Films that contain sulfur: ionisation energy and band gap

Here are ionisation energy and band gap for 8 films that contain sulfur. None of these are measured. They were calculated with LDA in CP2K. The atomic positions and cells were first relaxed with PBE.

| crystal | crystal structure | film | ionisation energy (eV) | band gap (eV) |
|---|---|---|---|---|
| ZnCd2SeS2(11-20) | P3m1 | 4.1 Å | 6.143 | 2.2 |
| Cd3SeS2(11-20) | P3m1 | 4.3 Å | 6.116 | 2.0 |
| Mg6Te2SeS3(10-10) | P31m | 19.2 Å | 6.112 | 2.0 |
| ZnCd3Se2S2(010) | Cm | 4.2 Å | 6.069 | 2.1 |
| GaCuSeS(010) | Cc | 7.8 Å | 5.394 | 1.1 |
| Al2CS(11-20) | R3m | 3.5 Å | 4.942 | 1.9 |
| Pb2SeS(110) | P4mm | 18.4 Å | 4.849 | 0.9 |
| Na2S(010) | Pnma | 6.5 Å | 4.239 | 1.5 |

ZnCd2SeS2(11-20) has the highest ionisation energy, at 6.143 eV. Na2S(010) has the lowest, at 4.239 eV. Band gap and ionisation energy tend to go together. Where the band gap is larger, the ionisation energy is usually higher too. The tendency does not hold for ZnCd3Se2S2(010) and Cd3SeS2(11-20). The band gap is 2.1 eV for ZnCd3Se2S2(010) and 2.0 eV for Cd3SeS2(11-20). The ionisation energy is 6.069 eV for ZnCd3Se2S2(010) and 6.116 eV for Cd3SeS2(11-20), so lower for ZnCd3Se2S2(010). For the 3 crystals that contain cadmium, the mean ionisation energy comes to 6.109 eV. For all other crystals, it comes to 5.107 eV.